Results for crystals that contain aluminium: volume per atom, elastic constant C13 and Young's modulus

This table gives the volume per atom, elastic constant C13 and Young's modulus for 14 crystals that contain aluminium. The values come from calculations with PET-OMAD-S, done in UPET 0.3.1.

| crystal | structure | volume per atom (Å³) | C13 (GPa) | Young's modulus (GPa) |
|---|---|---|---|---|
| AlAs | NiAs type | 18.021 | 55.5 | 75 |
| AlSn2N | P6_3/mmc | 18.163 | 48.9 | 63 |
| Al5SbAs4 | R3m | 24.057 | 33.5 | 84 |
| Al5InP6 | P31m | 21.199 | 42.8 | 99 |
| Sc3Al2GaN6 | R3 | 12.420 | 120.9 | 169 |
| TiAl3C3 | P6_3/mmc | 10.880 | 81.2 | 301 |
| Al2InAs2N | I-4m2 | 19.113 | 71.6 | 91 |
| TiAl3 | I4/mmm | 15.597 | 42.5 | 194 |
| Li2AlGaSe4 | I-4 | 22.942 | 32.8 | 44 |
| Al5In2P7 | R3m | 21.789 | 43.5 | 95 |
| AlGa4P5 | R3m | 20.180 | 40.7 | 112 |
| BaAlGeH | P3m1 | 20.754 | 23.6 | 85 |
| ZrAlWC | P-6m2 | 14.659 | 112.0 | 248 |
| CaAl2SiPb | P3m1 | 23.646 | 32.5 | 44 |

In most cases, a larger volume per atom goes with a lower Young's modulus. Al5InP6 and AlAs go against this tendency. The volume per atom of Al5InP6 is larger, 21.199 Å³ against 18.021 Å³. Yet its Young's modulus is higher, 99 GPa against 75 GPa. Likewise, Al5In2P7 has a larger volume per atom than AlSn2N (21.789 Å³ and 18.163 Å³). Its Young's modulus does not follow. It is higher, with 95 GPa for Al5In2P7 and 63 GPa for AlSn2N.